## Computed effective electron mass and refractive index for crystals of space group Fm-3m

Using Quantum ESPRESSO with PBE, I obtained the effective electron mass and refractive index of 11 crystals of space group Fm-3m, listed in the table below.

```
crystal    electron mass (mₑ)  long-wavelength refractive index
Li3Sb                   0.359                              3.18
Cs2YAgF6                0.558                              1.56
Cs2PbF6                 1.251                              1.46
Sr2ZrTiO6               0.621                              2.30
KNaZn2F6                0.455                              1.52
Sr2AlSbO6               0.277                              2.01
Rb2TeCl6                0.669                              1.76
Ba2ZrTiO6               0.642                              2.37
Cs2SiF6                 0.522                              1.40
K2NaAlF6                0.540                              1.40
K2MgZnF6                0.527                              1.48
```

The effective electron masses show no clear dependence on the refractive indices in this table.